The minimum direct gaps shown here were calculated for 15 crystals that contain magnesium with VASP 6.6.1 at the optB86b-vdW level. The calculations start from structures that had already been relaxed with r2SCAN. Mean atomic mass follows from the formula alone and is not a result of the calculations.

```
crystal,structure,mean atomic mass (u),minimum direct gap (eV)
MgZn2O3,P3m1,33.8,1.27
MgTaNbO6,P-42_1m,43.8,2.44
Li2MgZrO4,I-4m2,24.2,3.33
NaMgBO3,C2/c,17.7,3.92
Mg2Zn2CdTe5,Imm2,93.0,1.32
Mg2GaAgSe4,Pmn2_1,67.8,1.49
NaMgAlO3,C2/c,20.4,2.73
MgSn2Pb3Te6,C2/m,137.4,0.62
Mg2Nb2O7,C2/m,31.5,3.56
NaMgGaO3,C2/c,27.5,2.48
MgAl2SnO6,R32,29.3,1.73
Mg4CdSe2S3,R3m,46.4,2.10
Mg5Te4S,I-4m2,66.4,2.20
MgB2H8,P4_2nm,4.9,5.39
Mg2SnS3,P-3m1,43.9,1.52
```

MgB2H8 has the largest minimum direct gap in the table (5.39 eV), and MgSn2Pb3Te6 has the smallest minimum direct gap (0.62 eV). A higher mean atomic mass tends to come with a smaller minimum direct gap. Mg5Te4S and MgZn2O3 go against this. Mg5Te4S has the higher mean atomic mass (66.4 u against 33.8 u), yet its minimum direct gap, 2.20 eV, is larger than that of MgZn2O3, 1.27 eV.